**Table of ionisation energy, electron affinity and band gap for films with (100) faces**

In the table, 9 films with (100) faces are given with their ionisation energy, electron affinity and band gap, which were obtained from optB88-vdW calculations in SIESTA. All structures had been relaxed beforehand, with PBE.

| crystal | crystal structure | film | ionisation energy (eV) | electron affinity (eV) | band gap (eV) |
|---|---|---|---|---|---|
| Si2CN4(100) | Aea2 | 5.5 Å | 6.564 | 3.031 | 3.5 |
| SrCaH4(100) | Pmn2_1 | 7.5 Å | 4.389 | 1.092 | 3.3 |
| SiGeO4(100) | Cmmm | 6.1 Å | 8.333 | 5.451 | 2.9 |
| HfO2(100) | P4_2/nmc | 5.4 Å | 5.018 | 2.352 | 2.7 |
| BaLaGaO4(100) | I4mm | 4.0 Å | 4.260 | 1.623 | 2.6 |
| HfGeO4(100) | Cmmm | 6.6 Å | 8.211 | 6.809 | 1.4 |
| Cd5TeSe4(100) | I-4m2 | 6.7 Å | 5.491 | 4.168 | 1.3 |
| In2SbAs(100) | P-4m2 | 11.4 Å | 4.655 | 4.277 | 0.4 |
| NbVO4(100) | Imm2 | 4.0 Å | 4.285 | 4.008 | 0.3 |

In general, the electron affinity is larger where the ionisation energy is higher. This does not hold for every pair. Si2CN4(100) has a higher ionisation energy than In2SbAs(100) (6.564 eV against 4.655 eV), but a smaller electron affinity (3.031 eV against 4.277 eV). For BaLaGaO4(100) and NbVO4(100), almost equal values of ionisation energy are found, 4.260 eV and 4.285 eV, while the electron affinity differs clearly: 1.623 eV against 4.008 eV.